For this exercise we computed the formation energy, lattice parameter a, c-axis product of resistivity and mean free path and basal-plane Drude plasma energy of 10 crystals of space group I4/mmm that contain carbon with r2SCAN, using the unnamed code, and collected the results in the following table.

```
crystal   formation energy (eV/atom)   a (Å)  c-axis product of resistivity and mean free path (×10⁻¹⁶ Ω m²)  basal-plane Drude plasma energy (eV)
YNi2B2C                      -0.5857  3.5183                                                            11.4                                   4.9
LuNi2B2C                     -0.5752  3.4412                                                             9.7                                   4.9
Sc2PC2                       -0.5949  3.3356                                                            12.7                                   4.0
Sc2BC2                       -0.7653  3.3333                                                            10.5                                   2.9
Sc2AlC2                      -0.5876  3.3188                                                            10.5                                   4.5
Hf2TaC3                      -1.0313  3.2379                                                            12.7                                   5.6
ZrTa2C3                      -0.8452  3.2109                                                             8.7                                   6.7
HfNb2CN2                     -1.1669  3.1785                                                            13.9                                   8.4
TiTa2C3                      -0.8979  3.1297                                                             8.5                                   6.9
Ti2VC3                       -0.8853  3.0191                                                            11.1                                   4.4
```

As for the lattice parameter a, the two ends of the range are marked by YNi2B2C with 3.5183 Å and by Ti2VC3 with 3.0191 Å. As a rule, though not without exceptions, the crystals whose formation energy is higher are also those whose lattice parameter a is larger. You can see an exception in Ti2VC3 and Hf2TaC3: Ti2VC3 has the higher formation energy of the two, -0.8853 eV/atom compared with -1.0313 eV/atom, and still its lattice parameter a (3.0191 Å) is smaller than that of Hf2TaC3 (3.2379 Å). A mean lattice parameter a of 3.4309 Å is found for the 3 crystals that contain boron, against 3.2044 Å for all the others.